Listed below are the density of states near the Fermi level and work function of 14 sheets that contain tantalum. All values were calculated with LDA in SIESTA 5.4.2. Before the calculations, each structure was relaxed with PBE+D3(BJ).

| crystal | form | DOS within 0.2 eV of the Fermi level (states/eV per atom) | work function (eV) |
|---|---|---|---|
| ZrHfTaSe6 | 2 layers | 0.330 | 5.298 |
| TaSnSe4 | 3 layers | 0.417 | 5.707 |
| TaWSe4 | 2 layers | 0.539 | 5.700 |
| ZrTaS4 | 2 layers | 0.371 | 5.417 |
| Ta2SnSe6 | single layer | 0.325 | 5.558 |
| TaSbSe4 | single layer | 0.284 | 5.698 |
| Ta2PdS6 | 2 layers | 0.157 | 5.679 |
| TaMoS4 | single layer | 0.456 | 6.069 |
| TaGaTe4 | 3 layers | 0.484 | 5.099 |
| TaMoSe4 | 2 layers | 0.595 | 5.779 |
| TaS2 | parallel, S over a hollow | 0.748 | 6.265 |
| Ta2PdSe3S3 | single layer | 0.148 | 5.512 |
| TaSe2 | 5 layers | 0.589 | 5.051 |
| HfTaTe2S2 | single layer | 0.517 | 4.886 |

For these crystals, density of states near the Fermi level and work function are not clearly related. The density of states near the Fermi level is highest for TaS2 (0.748 states/eV per atom) and lowest for Ta2PdSe3S3 (0.148 states/eV per atom).